# The density of states near the Fermi level, Fermi velocity and mean nearest-neighbour distance of crystals of two elements

The values in the table were not taken from experiment but calculated with MS-PBEl in VASP 6.6.1: they gave the density of states near the Fermi level, Fermi velocity and mean nearest-neighbour distance of 9 crystals of two elements.

| crystal | structure | DOS within 0.2 eV of the Fermi level (states/eV per atom) | mean Fermi velocity (×10⁵ m/s) | mean nearest-neighbour distance (Å) |
|---|---|---|---|---|
| MnB2 | P6/mmm | 0.3 | 5.039 | 1.90 |
| Si3C | R3m | 0.2 | 6.106 | 2.03 |
| BAs | NiAs type | 0.3 | 11.700 | 2.31 |
| V2In | I4/mmm | 0.7 | 3.595 | 2.64 |
| AlPt | CsCl type | 0.3 | 9.466 | 2.65 |
| ZnSe | rock salt | 0.3 | 4.491 | 2.67 |
| PtMo | Pmma | 0.7 | 3.952 | 2.72 |
| TiW | Cmmm | 1.3 | 4.159 | 2.73 |
| BaSi2 | CdI2 type | 0.3 | 5.599 | 2.74 |

As a rule, though not without exceptions, the crystals with the higher Fermi velocity were those with the lower density of states near the Fermi level. Comparing BAs with Si3C gave a counterexample. The Fermi velocity of BAs, 11.700 ×10⁵ m/s, was higher than that of Si3C, 6.106 ×10⁵ m/s, whereas its density of states near the Fermi level, 0.3 states/eV per atom, was higher than the 0.2 states/eV per atom found for Si3C. Reading down the column, we found the highest Fermi velocity for BAs (11.700 ×10⁵ m/s) and the lowest Fermi velocity for V2In (3.595 ×10⁵ m/s).